## Crystals with the rock-salt structure: minimum direct gaps

For 13 crystals with the rock-salt structure we calculated the minimum direct gaps with G0W0@PBE in ABINIT, and the results are gathered in the table below. The crystal structures used here had been relaxed beforehand with r2SCAN. While the other values are calculated, the mean atomic mass is read off from the composition given by the formula.

```
crystal  minimum direct gap (eV)  mean atomic mass (u)
PbSe                        0.50                 143.1
GaN                         3.56                  41.9
SrS                         4.59                  59.8
CaS                         5.06                  36.1
SrO                         5.22                  51.8
CsI                         5.87                 129.9
CaO                         6.34                  28.0
NaBr                        6.68                  51.4
BN                          6.80                  12.4
CsCl                        7.56                  84.2
CsF                         8.55                  76.0
RbF                         9.12                  52.2
NaF                        10.91                  21.0
```

In this table the minimum direct gap and the mean atomic mass show no clear relation to each other. Splitting the table helps here: the 3 crystals that contain fluorine reach a mean minimum direct gap of 9.53 eV, and the remaining ones 5.22 eV. NaF shows the largest minimum direct gap in this set, 10.91 eV, and PbSe the smallest, 0.50 eV.